**Arsenic-doped crystals that contain silicon and their distance to the site's neighbours and change in volume per atom**

Below, 13 arsenic-doped crystals that contain silicon are compared by their distance to the site's neighbours and change in volume per atom. Every entry is a calculated result, obtained with PBE in VASP.

```
crystal     crystal structure                                                             defect  mean distance to neighbours (Å)  change in volume (%)
Si5C                     P3m1                                         As-doped, cell of 24 atoms                             2.38                  0.12
Si4GeC3                 P-43m                                         As-doped, cell of 32 atoms                             2.26                 -0.57
SiC                      R-3m                                         As-doped, cell of 28 atoms                             1.99                  0.41
Si9Ge                     I-4                                         As-doped, cell of 40 atoms                             2.46                 -0.30
Ti2Pt2SiGe              P-4m2                                         As-doped, cell of 24 atoms                             2.61                  0.21
PdSi                    P2_13                                         As-doped, cell of 32 atoms                             2.87                  1.10
TiTaSi2                  Immm  As-doped, +1% biaxial strain in the (010) plane, cell of 32 atoms                             2.90                  1.06
WSi2C3                   P3m1                                         As-doped, cell of 48 atoms                             2.21                  2.77
Ta2Si3C5                  R3m                                         As-doped, cell of 30 atoms                             2.39                  4.05
SiGe2Sn3                 P3m1                                         As-doped, cell of 24 atoms                             2.70                  1.59
Si                       Cmcm                                         As-doped, cell of 36 atoms                             2.45                  0.30
NiSi                    P2_13                                         As-doped, cell of 32 atoms                             2.54                  1.58
Si2N2O                 Cmc2_1                                         As-doped, cell of 30 atoms                             2.29                  2.66
```

The change in volume per atom ranges from -0.57 % for As-doped Si4GeC3 to 4.05 % for As-doped Ta2Si3C5. No clear trend connects the distance to the site's neighbours with the change in volume per atom here. The distance to the site's neighbours hardly separates As-doped Si5C (2.38 Å) from As-doped Ta2Si3C5 (2.39 Å). The change in volume per atom does, with 0.12 % against 4.05 %. Among the 4 entries that contain germanium, the mean change in volume per atom is 0.23 %. Among the other entries, it is 1.56 %.